## The effective electron mass and Poisson's ratio of crystals of two elements

For 10 crystals of two elements we tabulate the effective electron mass and Poisson's ratio. These are computed results, obtained with WC using SIESTA.

| crystal | structure | electron mass (mₑ) | Poisson's ratio |
|---|---|---|---|
| ZnTe | wurtzite | 0.1 | 0.3208 |
| PbSe | rock salt | 0.1 | 0.2703 |
| ZnO | wurtzite | 0.1 | 0.4002 |
| Si5Sn3 | P-43m | 0.2 | 0.2445 |
| MgS | wurtzite | 0.2 | 0.3658 |
| SiC | zinc blende | 0.3 | 0.1634 |
| GeO2 | P3_121 | 0.4 | 0.2928 |
| AlF3 | ReO3 type | 0.6 | 0.2335 |
| ZrO2 | P4_2/nmc | 0.8 | 0.3099 |
| Cu2O | Pn-3m | 0.9 | 0.4921 |

Knowing the effective electron mass of a crystal here tells us little about its Poisson's ratio. Averaged over the 4 crystals that contain oxygen, the effective electron mass is 0.6 mₑ. For the remaining crystals it is 0.2 mₑ.